Computed values of maximum zone-centre phonon frequency without LO shift, elastic constant C12, elastic constant C11 and elastic constant C44 for crystals that contain indium

Listed in the table are the maximum zone-centre phonon frequency without LO shift, elastic constant C12, elastic constant C11 and elastic constant C44 of 17 crystals that contain indium, computed with PET-MAD-S 1.6 using the UPET code.

```
crystal               max. phonon at Γ, no LO shift (cm⁻¹)  C12 (GPa)  C11 (GPa)  C44 (GPa)
InBSbP (P3m1)                                        662.2       45.9      140.6      27.80
Lu2InN3 (I4/mmm)                                     550.9       59.1      349.1     132.37
InB3Sb4 (P-43m)                                      535.8       55.2      125.3      52.80
In3SbAsN (P3m1)                                      521.7       45.0       82.8      21.79
In5As4N (R3m)                                        518.4       47.0       95.0      23.77
AlGa2In3P6 (P3m1)                                    447.5       51.1      125.6      31.75
GaIn2BiP2 (P3m1)                                     337.5       37.4       99.1      24.72
Al2InSb2As (I-4m2)                                   337.5       23.7       94.2      35.71
Al2GaInSb4 (P-4m2)                                   322.1       20.8       86.5      32.41
Al2GaInSb4 (P3m1)                                    321.6       33.4       87.1      20.41
AlGaInAs3 (I4mm)                                     303.8       66.1      138.4      32.50
Ga2In4Sb3As3 (P3m1)                                  250.5       31.0       81.2      22.64
RbInPbP2 (P-4m2)                                     223.8       49.6       23.0       0.16
Ga3InSb4 (P3m1)                                      216.9       29.8       85.2      21.92
ZnInAg6 (P4/mmm)                                     156.8       70.4       92.9      37.78
In2Au (antifluorite)                                 111.8       55.1       79.6      17.51
InTe (rock salt)                                      80.6       24.4       72.3      10.66
```

If you sort the table by maximum zone-centre phonon frequency without LO shift, you will find that a higher maximum zone-centre phonon frequency without LO shift generally means a higher elastic constant C11. One exception is worth pointing out: In3SbAsN has a higher maximum zone-centre phonon frequency without LO shift than AlGaInAs3 (521.7 cm⁻¹ against 303.8 cm⁻¹), but its elastic constant C11 is lower, 82.8 GPa compared with 138.4 GPa. Of all the crystals in the table, InBSbP has the highest maximum zone-centre phonon frequency without LO shift, at 662.2 cm⁻¹, and InTe the lowest maximum zone-centre phonon frequency without LO shift, at 80.6 cm⁻¹. Averaged over the 3 crystals that contain nitrogen, the maximum zone-centre phonon frequency without LO shift is 530.3 cm⁻¹. For the remaining crystals the average is 307.7 cm⁻¹.

A word of caution: calculations like these say nothing about whether every crystal here can be made, and some of them are known only on paper.